Results for crystals that contain selenium: formation energies

This table contains formation energies of 15 crystals that contain selenium. The values come from PBEsol calculations run in GPAW. The mean atomic mass follows directly from the composition and is not a calculation result.

```
crystal            mean atomic mass (u)  formation energy (eV/atom)
Co2W2SeC (Pmn2_1)                 96.09                      0.2815
PdPtTe2Se2 (P3m1)                119.11                     -0.3816
LaY2Se3 (Immm)                    92.27                     -1.9078
ZrSnSe2S2 (Cc)                    72.00                     -0.8791
As2Se (I4_1/amd)                  76.27                      0.0436
Pt2SeS (P4_2)                    125.30                     -0.3292
V3Te2Se (P-6m2)                   81.17                     -0.1070
Te3Se (Im-3m)                    115.44                      0.0521
MgZnCdSe3 (P3m1)                  73.17                     -0.7958
Ta3Te2Se (P-6m2)                 146.17                     -0.0205
MnTeSe (P2_1/c)                   87.17                     -0.2118
ZnCd2TeSe2 (Immm)                 95.96                     -0.3483
TaAg3Se4 (P-43m)                 102.56                     -0.3715
CdCuSeS (Pmm2)                    71.75                     -0.3139
Cd3TeSe2 (P3m1)                  103.80                     -0.4859
```

Sorting the entries by formation energy does not produce any clear trend in mean atomic mass. Co2W2SeC has the highest formation energy, at 0.2815 eV/atom. LaY2Se3 has the lowest, at -1.9078 eV/atom.